Runs with PBEsol in the unnamed code give the change in volume per atom, substitution energy, density of states near the Fermi level and distance to the site's neighbours of 11 iron-doped crystals shown below.

```
crystal   crystal structure                                                             defect  change in volume (%)  substitution energy (eV)  DOS within 0.4 eV of the Fermi level (states/eV per atom)  mean distance to neighbours (Å)
PdPtSi2              P2_1/m  Fe-doped, −3% biaxial strain in the (010) plane, cell of 32 atoms                -1.144                      -0.1                                                       0.24                           2.5417
TiPt3            Cu3Au type                                         Fe-doped, cell of 32 atoms                -0.933                       0.6                                                       0.57                           2.7005
MgRh6As4              P-6m2                                         Fe-doped, cell of 33 atoms                -0.841                       0.7                                                       0.49                           2.3459
MnAl2Si            P6_3/mmc                                         Fe-doped, cell of 32 atoms                -0.815                       0.4                                                       0.52                           2.5568
Re                      hcp                                         Fe-doped, cell of 36 atoms                -0.775                       0.1                                                       0.83                           2.6951
NbAlRu2             Heusler                                         Fe-doped, cell of 32 atoms                -0.687                       0.6                                                       0.13                           2.6166
HgPt5P               P4/mmm                                         Fe-doped, cell of 28 atoms                -0.489                       0.5                                                       0.49                           2.8255
Cr23C6                Fm-3m                                         Fe-doped, cell of 29 atoms                -0.357                      -0.7                                                       0.83                           2.4646
ZrNi2Si2             I4/mmm                                         Fe-doped, cell of 25 atoms                -0.132                       0.5                                                       0.61                           2.2405
Co                      hcp                                         Fe-doped, cell of 36 atoms                 0.239                       0.2                                                       0.99                           2.4619
Ni                      fcc                                         Fe-doped, cell of 27 atoms                 0.267                      -0.4                                                       1.37                           2.4453
```

Of all entries, Fe-doped Ni has the largest change in volume per atom, 0.267 %, and Fe-doped PdPtSi2 the smallest, -1.144 %. A larger change in volume per atom mostly goes with a higher density of states near the Fermi level.

Compare Fe-doped NbAlRu2 with Fe-doped TiPt3: the change in volume per atom of Fe-doped NbAlRu2 is larger at -0.687 % (against -0.933 %), but its density of states near the Fermi level of 0.13 states/eV per atom is lower than the 0.57 states/eV per atom of Fe-doped TiPt3. Splitting the table gives a mean change in volume per atom of -0.855 % for the 3 crystals that contain platinum and -0.388 % for the rest.